Using GPAW, the mean nearest-neighbour distance and work function were calculated at the PBEsol level for 12 single layers, and the values are summarised in the following table.

| crystal | mean nearest-neighbour distance (Å) | work function (eV) |
|---|---|---|
| Sr2CuI2O2 | 2.5469 | 6.084 |
| TaNbCS2 | 2.3184 | 5.602 |
| Ta3NbSe8 | 2.5829 | 5.490 |
| TaSnSe2S2 | 2.5184 | 5.358 |
| HfTi2Se6 | 2.5605 | 5.287 |
| SnTe5 | 2.9257 | 4.952 |
| ZrHfSe10 | 2.5452 | 4.950 |
| GaGeSbTe4 | 2.8556 | 4.848 |
| AlPS3 | 2.2413 | 4.605 |
| Y3ICl2 | 2.7902 | 4.570 |
| MoTeS | 2.5050 | 4.438 |
| HfPbPBr | 2.6366 | 4.089 |

No clear relationship between the mean nearest-neighbour distance and the work function is apparent in this table.